Current results on electron affinity, band gap and ionisation energy for films that contain nitrogen

Below are the electron affinity, band gap and ionisation energy for 7 films that contain nitrogen. I obtained every value from optB88-vdW calculations run in CP2K. The starting point was a set of structures relaxed earlier with r2SCAN.

```
crystal	crystal structure	film	electron affinity (eV)	band gap (eV)	ionisation energy (eV)
Ge2SiN4(010)	P2_1/m	4.5 Å	5.603	0.555	6.158
GaIn5N6(10-10)	P31m	10.4 Å	5.133	0.380	5.512
Ga5AsP3N(100)	Imm2	7.5 Å	4.694	0.454	5.147
Al4PN3(11-20)	P3m1	6.5 Å	3.553	1.585	5.139
YScInN3(010)	Imm2	9.4 Å	2.880	1.272	4.152
Sc5InN6(100)	C2/m	9.6 Å	3.090	0.685	3.775
Sc3AlN4(11-20)	R-3m	7.7 Å	3.381	0.295	3.676
```

As far as I can see, the electron affinity tends to follow the ionisation energy: where the ionisation energy is higher, the electron affinity is usually larger too. The trend fails for YScInN3(010) and Sc3AlN4(11-20). YScInN3(010) leads in ionisation energy, 4.152 eV to 3.676 eV, and yet its electron affinity of 2.880 eV is smaller than the 3.381 eV of Sc3AlN4(11-20). The ionisation energy of Ga5AsP3N(100), 5.147 eV, is close to that of Al4PN3(11-20), 5.139 eV. The electron affinity is not, since I get 4.694 eV and 3.553 eV.